For 10 point defects in crystals that contain fluorine, the maximum atomic spin moment and maximum shift of a host atom were calculated with PBEsol using the unnamed plane-wave code, and the values are given below.

```
crystal    crystal structure                                      defect  max. spin moment of an atom (μB)  max. shift of a host atom (Å)
Rb3KH2F2              I4/mmm                 H vacancy, cell of 31 atoms                             0.018                          0.107
RbKAl2F8                Cmmm   F vacancy (site 3 of 3), cell of 23 atoms                             0.027                          0.067
HfSF2                 P4/mmm                 F vacancy, cell of 31 atoms                             0.071                          0.165
SrCaF4                P4/mmm                Ca vacancy, cell of 47 atoms                             0.146                          0.267
CdPtF6                   R-3            F interstitial, cell of 33 atoms                             0.147                          1.088
MgZn3F8                 Immm  Zn vacancy (site 1 of 2), cell of 35 atoms                             0.186                          0.178
Rb4VGaF12              P-3m1           Rb interstitial, cell of 37 atoms                             0.571                          1.298
K2RhF6                 P-3m1                 K vacancy, cell of 26 atoms                             0.670                          0.169
KFeF3                 I4/mcm                 K vacancy, cell of 29 atoms                             3.489                          0.116
MnNiF4                  Cmmm         Mn-on-Ni antisite, cell of 24 atoms                             4.038                          0.086
```

The maximum atomic spin moment ranges from 0.018 μB for the H vacancy in Rb3KH2F2 to 4.038 μB for the Mn-on-Ni antisite in MnNiF4. In this set, the maximum atomic spin moment and the maximum shift of a host atom appear to be unrelated. Although the Ca vacancy in SrCaF4 and the F interstitial in CdPtF6 have almost equal maximum atomic spin moments (0.146 μB and 0.147 μB), their maximum shifts of a host atom are clearly different, at 0.267 Å and 1.088 Å.